**Table of maximum gap near the Fermi level and maximum atomic spin moment for point defects in crystals that contain fluorine**

For 15 point defects in crystals that contain fluorine, we calculated the maximum gap near the Fermi level and maximum atomic spin moment with PBE, running GPAW. Here is what came out. For the geometry, we relied on structures relaxed earlier with PBEsol.

| crystal | crystal structure | defect | max. gap near the Fermi level (eV) | max. spin moment of an atom (μB) |
|---|---|---|---|---|
| LiNbF6 | R-3 | Ru-doped, cell of 32 atoms | 2.14 | 2.1 |
| CsHF2 | I4/mcm | Cu interstitial, cell of 33 atoms | 2.34 | 0.5 |
| SrCdF4 | R-3m | Ag-doped, cell of 24 atoms | 2.47 | 0.6 |
| LiAsF6 | R-3 | F interstitial, cell of 33 atoms | 2.71 | 0.6 |
| AlTlF4 | P4/mmm | 12.5% O | 2.77 | 0.4 |
| PbF2 | R-3m | Se-doped, −3% biaxial strain in the (111) plane, cell of 24 atoms | 2.95 | 0.3 |
| Li4AgF5 | C2/m | Li vacancy (5-fold site), cell of 29 atoms | 3.01 | 0.2 |
| CdSnF6 | R-3 | Cd-on-Sn antisite, +1.2% biaxial strain in the (0001) plane, cell of 32 atoms | 3.21 | 0.3 |
| MgF2 | Pa-3 | S-doped, cell of 24 atoms | 3.72 | 0.4 |
| Tl2SiF6 | Fm-3m | Pb-doped, cell of 36 atoms | 3.91 | 0.2 |
| PH4F | P6_3mc | H vacancy (next to 1 F), cell of 35 atoms | 4.61 | 0.4 |
| KMgF3 | cubic perovskite | Sb-doped, cell of 40 atoms | 4.72 | 0.3 |
| LiF | rock salt | Cd-doped, cell of 32 atoms | 5.15 | 0.2 |
| Mg3ZnF8 | C2/m | 16.7% Na | 6.06 | 0.2 |
| CaF2 | Pnma | Ca vacancy, cell of 23 atoms | 7.91 | 0.3 |

The maximum gap near the Fermi level ranges from 2.14 eV for Ru-doped LiNbF6 up to 7.91 eV for the Ca vacancy in CaF2. As a rough rule here, the larger the maximum atomic spin moment, the smaller the maximum gap near the Fermi level. A case that breaks the pattern is the H vacancy in PH4F next to the Li vacancy in Li4AgF5. Its maximum atomic spin moment is larger, 0.4 μB compared with 0.2 μB, and still its maximum gap near the Fermi level is larger, 4.61 eV compared with 3.01 eV.